**Point defects in crystals that contain titanium: distance to the site's neighbours, density of states near the Fermi level and change in volume per atom**

This table gives calculated values of the distance to the site's neighbours, density of states near the Fermi level and change in volume per atom for 14 point defects in crystals that contain titanium. All calculations were carried out with PBEsol in VASP.

```
crystal     crystal structure                                           defect  mean distance to neighbours (Å)  DOS within 0.4 eV of the Fermi level (states/eV per atom)  change in volume (%)
Ti3TaSi4                 Pmmm                                         12.5% As                            2.792                                                        0.6                 2.070
TiAl                     Pmmm                       In-doped, cell of 24 atoms                            2.917                                                        1.0                 1.604
TiBeNi2                P4/mmm                                            25% W                            2.608                                                        0.6                 0.021
TiCrCN                    R3m  14.3% W, +2% biaxial strain in the (0001) plane                            2.127                                                        0.6                 0.459
Hf5TiC2N4                C2/m                                           20% Zr                            2.289                                                        0.3                 0.683
Ti2InN3                 P-3m1                        S-doped, cell of 24 atoms                            2.425                                                        0.3                 4.745
TiSi2                    Fddd                                         8.33% Nb                            2.683                                                        0.3                 0.330
Ti8N5                   P-4m2                        F-doped, cell of 26 atoms                            2.196                                                        0.6                 1.081
TiN                 rock salt                        S-doped, cell of 32 atoms                            2.313                                                        0.4                 3.747
Ti3NbN4                  Cmmm                                          6.25% C                            2.111                                                        0.4                 0.375
TiGe2                    Fddd                                         8.33% Ta                            2.781                                                        0.4                 0.112
HfTiC2                 P4/mmm                        B-doped, cell of 32 atoms                            2.283                                                        0.2                 0.639
Ti4CN3                  Pm-3m                                           25% Nb                            2.137                                                        0.4                 3.406
HfTiSi2Ge2               F222                                           25% Sc                            2.834                                                        0.4                 1.650
```

Of the crystals in the table, S-doped Ti2InN3 has the largest change in volume per atom (4.745 %) and TiBeNi2 with 25% W the smallest change in volume per atom (0.021 %). For this set of crystals, the change in volume per atom neither rises nor falls consistently with the distance to the site's neighbours. Although the distance to the site's neighbours of TiCrCN with 14.3% W (2.127 Å) is almost equal to that of Ti4CN3 with 25% Nb (2.137 Å), their changes in volume per atom differ clearly, at 0.459 % and 3.406 %.